### Table of ionisation energy and band gap for films that contain gallium

The calculations covered 6 films that contain gallium. They were done in SIESTA with RPBE. The table records the ionisation energy and band gap for each. Before these calculations, the structures were relaxed with PBE.

```
crystal        crystal structure    film  ionisation energy (eV)  band gap (eV)
Ga2O3(11-20)                 R-3   5.1 Å                     7.0          2.185
LaGaO3(11-20)               R-3c  11.2 Å                     5.8          2.666
GaCuSe2(110)               I-42d   6.0 Å                     5.3          0.858
AlGaPN(11-20)               P3m1   5.3 Å                     5.2          1.138
Al4GaAs5(100)               Imm2   6.1 Å                     5.1          0.364
GaInN2(110)                I-42d   5.1 Å                     4.9          0.708
```

The band gap ranged from 0.364 eV for Al4GaAs5(100) to 2.666 eV for LaGaO3(11-20). A larger band gap generally went with a higher ionisation energy. This was a tendency, not a strict rule. Compare LaGaO3(11-20) with Ga2O3(11-20). The band gap of LaGaO3(11-20) was 2.666 eV, that of Ga2O3(11-20) was 2.185 eV. The ionisation energy came to 5.8 eV and 7.0 eV. So the ionisation energy of LaGaO3(11-20) was lower, against the tendency.